### Calculated transverse speed of sound, Poisson's ratio and formation energy, crystals that contain germanium

This table holds transverse speed of sound, Poisson's ratio and formation energy of 9 crystals that contain germanium. None of it is measured. I calculated everything with SevenNet-0 in SevenNet 0.13.0.

```
crystal      structure  transverse speed of sound (km/s)  Poisson's ratio  formation energy (eV/atom)
ThGeTe          I4/mmm                              1.79            0.329                       -1.03
Sr2GeTe3         P-3m1                              1.94            0.251                       -1.15
MgGeAsP     I2_12_12_1                              2.31            0.351                       -0.31
MgGeO3            Pnma                              4.47            0.271                       -2.07
SiGeO4             I-4                              2.89            0.133                       -2.24
Ca3GeAs          Pm-3m                              2.40            0.291                       -0.58
PdPt2RuGe4          Pm                              1.53            0.401                       -0.47
MgGeO3            C2/m                              3.86            0.264                       -2.18
TaSi5Ge3C3          Cm                              2.59            0.355                        0.11
```

- The formation energy is highest for TaSi5Ge3C3, with 0.11 eV/atom, and lowest for SiGeO4, with -2.24 eV/atom.
- A higher Poisson's ratio tends to go with a higher formation energy, though not in every case.
- ThGeTe and Ca3GeAs go against this. ThGeTe has the higher Poisson's ratio (0.329 against 0.291), yet its formation energy is lower: -1.03 eV/atom against -0.58 eV/atom.
- Crystals that contain oxygen (3 of them) show a mean formation energy of -2.16 eV/atom. The others show -0.57 eV/atom.